# Calculated outward shift of the neighbours and maximum shift of a host atom of point defects in crystals that contain manganese

Calculated outward shift of the neighbours and maximum shift of a host atom are given for 17 point defects in crystals that contain manganese, using PBEsol as implemented in the unnamed plane-wave code.

```
crystal     crystal structure                                                        defect  mean outward shift of neighbours (Å)  max. shift of a host atom (Å)
Hf2Mn                   Fd-3m                    Hf vacancy (6-fold site), cell of 23 atoms                                 -0.13                           0.13
Mn2FeCuO6                  R3                           Fe-on-Cu antisite, cell of 40 atoms                                 -0.07                           0.07
Mn2Ni5Pt               P4/mmm                                  Pt vacancy, cell of 31 atoms                                 -0.06                           0.10
Mg3MnO4                  C2/m                           Mg-on-Mn antisite, cell of 32 atoms                                 -0.05                           0.06
CsMn2P2                I4/mmm                                  Cs vacancy, cell of 24 atoms                                 -0.03                           0.17
MnPt8                  I4/mmm  Mn-on-Pt antisite (next to 1 Mn and 11 Pt), cell of 27 atoms                                 -0.03                           0.06
MgMn4O6                   P-1                     O vacancy (site 3 of 3), cell of 32 atoms                                 -0.01                           0.22
Mn3Ni2Si                Fd-3m                           Si-on-Ni antisite, cell of 24 atoms                                 -0.01                           0.08
MnSe2                    Pa-3                                  Mn vacancy, cell of 23 atoms                                  0.07                           0.07
Mn2NiAuSb2                R3m                           Sb-on-Au antisite, cell of 24 atoms                                  0.08                           2.68
Mn2ZnO6                 P-31m                                  Mn vacancy, cell of 26 atoms                                  0.12                           0.29
Na2MnCl4                 Pbam                                  Mn vacancy, cell of 27 atoms                                  0.17                           0.32
Li2MnN2                 P-3m1                                  Mn vacancy, cell of 44 atoms                                  0.17                           0.29
Li2MnO3                  C2/m                                  Mn vacancy, cell of 35 atoms                                  0.17                           0.19
MnBi2Se4                 C2/m             Bi-on-Mn antisite (site 1 of 2), cell of 28 atoms                                  0.21                           0.30
MnF2                 P4_2/mnm                                  Mn vacancy, cell of 23 atoms                                  0.25                           0.34
K2MnF4                 I4/mmm                                  Mn vacancy, cell of 27 atoms                                  0.27                           0.40
```

Crystals that contain nickel (3 in total) have a mean maximum shift of a host atom of 0.95 Å, against 0.21 Å for the others. Where the maximum shift of a host atom is larger, the outward shift of the neighbours is usually larger too. This does not hold for the Hf vacancy in Hf2Mn and the Mn-on-Pt antisite in MnPt8: the Hf vacancy in Hf2Mn has the larger maximum shift of a host atom (0.13 Å against 0.06 Å), but its outward shift of the neighbours is smaller (-0.13 Å against -0.03 Å).